We calculated the mean nearest-neighbour distance and band gap of 12 sheets that contain oxygen with r2SCAN+D3(BJ) in VASP. The table gives the values.

| crystal | form | mean nearest-neighbour distance (Å) | band gap (eV) |
|---|---|---|---|
| LaIO | 2 layers | 2.7542 | 3.9 |
| In2O | parallel, In over a deeper In | 2.4085 | 0.0 |
| SbPO4 | 2 layers | 1.6088 | 4.6 |
| Sn3SeS2O3 | single layer | 2.2534 | 2.2 |
| PtO2 | 2 layers | 2.0342 | 1.8 |
| Sn3Se3S2O | single layer | 2.4155 | 1.5 |
| CoO2 | turned 180°, O over O | 1.8562 | 0.0 |
| TiClO | 2 layers | 2.1226 | 0.0 |
| CdSn5O6 | single layer | 2.1616 | 1.8 |
| Ge2CO2 | 5 layers | 1.8299 | 2.0 |
| BiIO | 3 layers | 2.6856 | 1.9 |
| Tl2O | single layer | 2.5337 | 1.2 |

Within this set, knowing the band gap of a crystal said little about its mean nearest-neighbour distance. In this set, the mean nearest-neighbour distance was largest for LaIO, with 2.7542 Å, and smallest for SbPO4, with 1.6088 Å.